Crystals of space group I4_1/amd: calculated formation energy, volume per atom and density

Using LDA within SIESTA 5.4.2, we calculated the formation energy, volume per atom and density of 10 crystals of space group I4_1/amd. The results are collected in the table. The mean atomic mass listed in the table is derived from the composition rather than from the calculations.

```json
[
  {"crystal": "CaSi2", "formation energy (eV/atom)": -0.49, "volume per atom (Å³)": 19.4, "mean atomic mass (u)": 32.08, "density (g/cm³)": 2.7},
  {"crystal": "Si2C", "formation energy (eV/atom)": 0.17, "volume per atom (Å³)": 12.8, "mean atomic mass (u)": 22.73, "density (g/cm³)": 3.0},
  {"crystal": "ZrS2", "formation energy (eV/atom)": -1.74, "volume per atom (Å³)": 22.0, "mean atomic mass (u)": 51.78, "density (g/cm³)": 3.9},
  {"crystal": "ScAlN2", "formation energy (eV/atom)": -2.09, "volume per atom (Å³)": 9.7, "mean atomic mass (u)": 24.99, "density (g/cm³)": 4.3},
  {"crystal": "YAsO4", "formation energy (eV/atom)": -2.63, "volume per atom (Å³)": 12.8, "mean atomic mass (u)": 37.97, "density (g/cm³)": 4.9},
  {"crystal": "CdCu2O4", "formation energy (eV/atom)": -0.82, "volume per atom (Å³)": 11.4, "mean atomic mass (u)": 43.36, "density (g/cm³)": 6.3},
  {"crystal": "InAgSe2", "formation energy (eV/atom)": -0.33, "volume per atom (Å³)": 21.5, "mean atomic mass (u)": 95.16, "density (g/cm³)": 7.4},
  {"crystal": "HfGeO4", "formation energy (eV/atom)": -2.95, "volume per atom (Å³)": 11.3, "mean atomic mass (u)": 52.52, "density (g/cm³)": 7.7},
  {"crystal": "HfO2", "formation energy (eV/atom)": -3.94, "volume per atom (Å³)": 13.5, "mean atomic mass (u)": 70.16, "density (g/cm³)": 8.6},
  {"crystal": "HfNbO4", "formation energy (eV/atom)": -3.41, "volume per atom (Å³)": 10.1, "mean atomic mass (u)": 55.90, "density (g/cm³)": 9.2}
]
```

The mean atomic mass generally follows the density, being higher in crystals whose density is higher. One departure from the trend concerns YAsO4 and ZrS2: the density of YAsO4 is higher (4.9 g/cm³ versus 3.9 g/cm³), yet its mean atomic mass (37.97 u) is lower than that of ZrS2 (51.78 u). The atoms of ZrS2 are heavier on average than those of YAsO4, yet ZrS2 is less dense. The explanation lies in the space they occupy, since the volume per atom of 22.0 Å³ for ZrS2 exceeds the 12.8 Å³ of YAsO4. For the 3 entries that contain hafnium, the mean density amounts to 8.5 g/cm³, as against 4.6 g/cm³ for the rest.